Mean nearest-neighbour distance, layer spacing and electron affinity of sheets that contain iodine

We look at the mean nearest-neighbour distance, layer spacing and electron affinity of 7 sheets that contain iodine. The numbers are calculated, not measured. The method is r2SCAN+rVV10, and the program is VASP.

\begin{tabular}{lrrrr}
\hline
crystal & form & mean nearest-neighbour distance (Å) & layer spacing (Å) & electron affinity (eV) \\
\hline
ZrIN & 2 layers & 2.456 & 10.5630 & 4.44 \\
PbIF & 2 layers & 2.817 & 9.1083 & 4.26 \\
PbI2 & 2 layers & 3.234 & 7.1263 & 3.71 \\
GeI2 & 3 layers & 3.003 & 6.9102 & 3.69 \\
CdI2 & 4 layers & 3.000 & 6.8874 & 3.83 \\
TlI & 2 layers & 3.293 & 6.4375 & 2.62 \\
Mg3ICl5 & 2 layers & 2.537 & 6.3632 & 1.89 \\
\hline
\end{tabular}

The layer spacing and the electron affinity tend to go together. A larger layer spacing mostly comes with a larger electron affinity. One exception is PbI2 against CdI2. PbI2 has the larger layer spacing (7.1263 Å against 6.8874 Å). Yet its electron affinity is smaller: 3.71 eV against 3.83 eV.